What we had here were 14 crystals that contain bismuth, and for each of them we calculated the minimum optical phonon frequency, density, maximum zone-centre phonon frequency without LO shift and volume per atom with MACE-MPA-0, using MACE.

\begin{tabular}{lrrrrr}
\hline
crystal & structure & min. optical phonon at Γ (cm⁻¹) & density (g/cm³) & max. phonon at Γ, no LO shift (cm⁻¹) & volume per atom (Å³) \\
\hline
NbSi2BiO8 & I-4m2 & 115.4 & 5.602 & 983.7 & 12.005 \\
Ca8Bi3SbO2 & Amm2 & 59.4 & 4.813 & 324.4 & 27.139 \\
YBiTeO2 & I4mm & 55.0 & 7.513 & 423.1 & 20.222 \\
Cu3BiS4 & P-43m & 53.5 & 5.347 & 261.3 & 20.491 \\
NbPb2BiO6 & Amm2 & 46.8 & 7.662 & 754.9 & 17.603 \\
GeBiSbTe4 & R3m & 16.7 & 6.923 & 146.7 & 31.313 \\
Hg2BiCl & R3m & -30.6 & 7.276 & 131.1 & 36.836 \\
KZr2BiO6 & C2/m & -58.0 & 4.620 & 736.1 & 18.925 \\
Bi2O5 & Cmmm & -76.7 & 6.592 & 531.3 & 17.920 \\
Cu3BiO4 & I-42m & -83.2 & 8.047 & 463.1 & 11.959 \\
TaBiSb2O10 & Pm & -104.6 & 6.237 & 850.6 & 15.090 \\
KSn2BiO6 & P4/mmm & -144.5 & 7.039 & 719.3 & 13.718 \\
KPb2BiO6 & I-42m & -183.7 & 8.235 & 600.9 & 15.295 \\
Ca2TaBiO6 & I4/m & -190.7 & 6.456 & 777.6 & 14.561 \\
\hline
\end{tabular}

Hg2BiCl stood out with the largest volume per atom of the set, 36.836 Å³, and Cu3BiO4 with the smallest volume per atom, 11.959 Å³. When we lined up volume per atom against maximum zone-centre phonon frequency without LO shift, the crystals with a larger volume per atom mostly had a lower maximum zone-centre phonon frequency without LO shift, though not in every case. One exception was NbPb2BiO6 against Cu3BiO4. NbPb2BiO6 had the larger volume per atom (17.603 Å³ against 11.959 Å³), yet its maximum zone-centre phonon frequency without LO shift was higher, 754.9 cm⁻¹ against 463.1 cm⁻¹. For NbSi2BiO8 and Cu3BiO4 the volume per atom was practically the same (12.005 Å³ and 11.959 Å³), while the maximum zone-centre phonon frequency without LO shift was not, with 983.7 cm⁻¹ for NbSi2BiO8 and 463.1 cm⁻¹ for Cu3BiO4. When we listed the phonon frequencies, we gave imaginary ones a minus sign. So a negative value in that table meant the structure was not stable in this form.